The table lists 18 mercury-doped crystals with their substitution energy and density of states near the Fermi level, calculated with PBE in VASP 6.6.1.

| crystal | crystal structure | defect | substitution energy (eV) | DOS within 0.4 eV of the Fermi level (states/eV per atom) |
|---|---|---|---|---|
| Al2Ga2AsN3 | P3m1 | Hg-doped, cell of 32 atoms | 3.67 | 0.081 |
| TaNbAl6 | P4/mmm | Hg-doped, cell of 32 atoms | 1.55 | 0.204 |
| InPt5As | P4/mmm | Hg-doped, cell of 28 atoms | 1.58 | 0.277 |
| Mg3Au | P6_3/mmc | Hg-doped, cell of 32 atoms | 0.98 | 0.295 |
| InAu | P4/mmm | Hg-doped, cell of 32 atoms | 0.42 | 0.310 |
| InAg6Sn | Pmm2 | Hg-doped, cell of 32 atoms | 0.00 | 0.312 |
| Al2Cu2Ag | R3m | Hg-doped, cell of 35 atoms | 0.75 | 0.322 |
| MnIn2FeO6 | P-6m2 | Hg-doped, cell of 30 atoms | 3.29 | 0.328 |
| Mg2AgPd | Cmmm | Hg-doped, +1.2% biaxial strain in the (110) plane, cell of 32 atoms | -0.02 | 0.347 |
| ZrAl3 | I4/mmm | Hg-doped, cell of 36 atoms | 0.98 | 0.397 |
| Ti4AlGeC2 | P-6m2 | Hg-doped, −1.2% biaxial strain in the (0001) plane, cell of 32 atoms | 0.66 | 0.420 |
| Ta2Ga3 | P4/m | Hg-doped, cell of 30 atoms | 0.81 | 0.444 |
| AlNi | CsCl type | Hg-doped, cell of 32 atoms | 2.26 | 0.448 |
| GaPt6Bi | P4/mmm | Hg-doped, cell of 32 atoms | 1.63 | 0.517 |
| Al2Co | P2/m | Hg-doped, cell of 24 atoms | 1.22 | 0.537 |
| InCoCuSb | Pmn2_1 | Hg-doped, cell of 32 atoms | 0.66 | 0.622 |
| TiGaCu6 | P4/mmm | Hg-doped, cell of 32 atoms | 0.93 | 0.629 |
| Ti2AlGa | Pmmm | Hg-doped, cell of 32 atoms | 0.84 | 0.823 |

The highest substitution energy in the table is found for Hg-doped Al2Ga2AsN3 (3.67 eV), the lowest for Hg-doped Mg2AgPd (-0.02 eV). The substitution energy does not follow the density of states near the Fermi level in any clear way here. Similar density of states near the Fermi level, different substitution energy: Hg-doped Al2Cu2Ag has 0.322 states/eV per atom and 0.75 eV, Hg-doped MnIn2FeO6 has 0.328 states/eV per atom and 3.29 eV. The 3 crystals that contain silver have a mean substitution energy of 0.24 eV, the others one of 1.43 eV.

Neutral defects are assumed throughout. The energies are referred to exchange of atoms with the pure elements.